**Computed c-axis lattice thermal conductivity at 300 K and maximum zone-centre phonon frequency without LO shift across crystals that contain boron**

Using GPAW 26.7.0 with PBEsol, we computed the c-axis lattice thermal conductivity at 300 K and maximum zone-centre phonon frequency without LO shift for a set of 9 crystals that contain boron, listed in the table that follows.

| crystal | c-axis lattice thermal conductivity at 300 K (W/(m K)) | max. phonon at Γ, no LO shift (cm⁻¹) |
|---|---|---|
| In2BP3 (I-4m2) | 8 | 605.01 |
| Al2BAs3 (P3m1) | 24 | 629.19 |
| AlBP2 (R3m) | 59 | 706.61 |
| AlB2AsP2 (I-4m2) | 66 | 694.07 |
| BNO4 (I-4) | 75 | 980.81 |
| B2BiAs (P-4m2) | 83 | 634.68 |
| AlBPN (P3m1) | 121 | 855.76 |
| B2SbP (P-4m2) | 141 | 704.32 |
| B6P (R-3m) | 182 | 1059.21 |

There is a general tendency for a higher maximum zone-centre phonon frequency without LO shift to come with a higher c-axis lattice thermal conductivity at 300 K, with some exceptions. An exception to this trend shows up with B2BiAs and AlBP2. Although B2BiAs has the higher c-axis lattice thermal conductivity at 300 K of the two (83 W/(m K) against 59 W/(m K)), its maximum zone-centre phonon frequency without LO shift is lower, at 634.68 cm⁻¹ against 706.61 cm⁻¹. At the top of the range, the c-axis lattice thermal conductivity at 300 K of B6P is highest, at 182 W/(m K). At the bottom sits In2BP3, with 8 W/(m K).